Below are 12 crystals of space group P3m1 that contain nitrogen with their elastic constant C33 and longitudinal speed of sound. All values come from PET-OMAD-S+D3(BJ) calculations run in UPET.

```
crystal     C33 (GPa)  longitudinal speed of sound (km/s)
ScGa5N6        332.88                                 7.0
Sc2AlInN4      143.85                                 6.7
Ga5In3N8       329.14                                 6.3
Sc2Al3GaN6     520.30                                 9.7
YScGaN3        372.44                                 7.2
AlGaIn4N6      283.47                                 6.0
Sc5In3N8       284.78                                 6.9
Ga3AlN4        377.03                                 7.7
AlGaPN         239.64                                 6.9
Sc2AlGaN4      205.54                                 7.7
ScInN2         162.00                                 6.1
YScAlN3        429.13                                 8.6
```

The longitudinal speed of sound mostly follows the elastic constant C33. A crystal whose elastic constant C33 is higher usually also has a higher longitudinal speed of sound. Compare Ga5In3N8 and Sc2AlGaN4: the elastic constant C33 of Ga5In3N8 is higher (329.14 GPa against 205.54 GPa), while its longitudinal speed of sound of 6.3 km/s is lower than the 7.7 km/s of Sc2AlGaN4.